The data cover 11 sheets that contain sulfur. Their minimum direct gap, ionisation energy and electron affinity were computed in PySCF 2.15.1 at the LDA level. The crystal structures had been relaxed with PBE+D3(BJ) before these calculations.

```
crystal                         form  minimum direct gap (eV)  ionisation energy (eV)  electron affinity (eV)
PtSnS4                      3 layers                    1.277                     6.0                     5.0
HfS3                        2 layers                    1.036                     6.2                     5.3
GeS2                        3 layers                    1.255                     5.5                     4.5
PdPtS4                  single layer                    1.202                     6.2                     5.1
P2S3                    single layer                    2.107                     5.7                     3.6
SnS2           turned 180°, S over S                    1.631                     6.9                     5.6
InS               parallel, S over S                    1.352                     6.3                     5.0
ZrS2     parallel, S over a deeper S                    1.499                     6.7                     5.8
Pt3SnS8                     2 layers                    1.177                     5.8                     4.9
WMoS4                       3 layers                    1.597                     5.3                     4.3
PtS2                        2 layers                    1.186                     5.5                     4.7
```

The largest minimum direct gap in the table belongs to P2S3, at 2.107 eV. The smallest belongs to HfS3, at 1.036 eV. Knowing the minimum direct gap of a crystal here gives no clear hint about its electron affinity. Among the crystals, 4 contain platinum. Their mean minimum direct gap is 1.210 eV, against 1.497 eV for the rest.